The table below gives the maximum atomic spin moment, work function and density of states near the Fermi level of 12 films with (110) faces, as calculated with PBE in Quantum ESPRESSO.

```
crystal         crystal structure                     film  max. spin moment of an atom (μB)  work function (eV)  DOS within 0.2 eV of the Fermi level (states/eV per atom)
Ni2CuIr(110)                 Pmmm                    8.5 Å                               0.5                 5.2                                                       1.46
CoSi(110)                       –  10 Å, Co at the surface                               0.6                 4.8                                                       0.64
NiMoSi(110)          half-Heusler                    9.9 Å                               0.7                 4.8                                                       1.08
NiPt(110)                  P4/mmm                    7.7 Å                               0.9                 5.3                                                       1.64
Co2Rh3Re5(110)                  –  10 Å, Co at the surface                               1.1                 4.7                                                       1.29
CoNi2Cu3(110)                Pmmm                    6.2 Å                               1.9                 4.9                                                       0.96
Fe2W3(110)                      –  11 Å, Fe at the surface                               2.5                 4.2                                                       0.87
Fe(110)                       bcc                   10.0 Å                               2.6                 4.8                                                       1.11
FeCo2Pd(110)                 P4mm                    7.5 Å                               3.0                 4.6                                                       0.97
MnAl2Cu(110)               P4/mmm                    6.0 Å                               3.1                 4.6                                                       0.51
MnCoSb(110)          half-Heusler                    8.2 Å                               3.4                 4.5                                                       0.94
MnZn(110)               CsCl type                    8.5 Å                               3.4                 4.6                                                       0.92
```

The work function is largest for NiPt(110) (5.3 eV) and smallest for Fe2W3(110) (4.2 eV). Where the work function is larger, the maximum atomic spin moment is mostly smaller. Against this tendency, MnAl2Cu(110) has a larger work function than Fe2W3(110) (4.6 eV against 4.2 eV) and still a larger maximum atomic spin moment (3.1 μB against 2.5 μB). Averaged over the 4 crystals that contain nickel, the work function comes to 5.0 eV. The other crystals give a mean of 4.6 eV.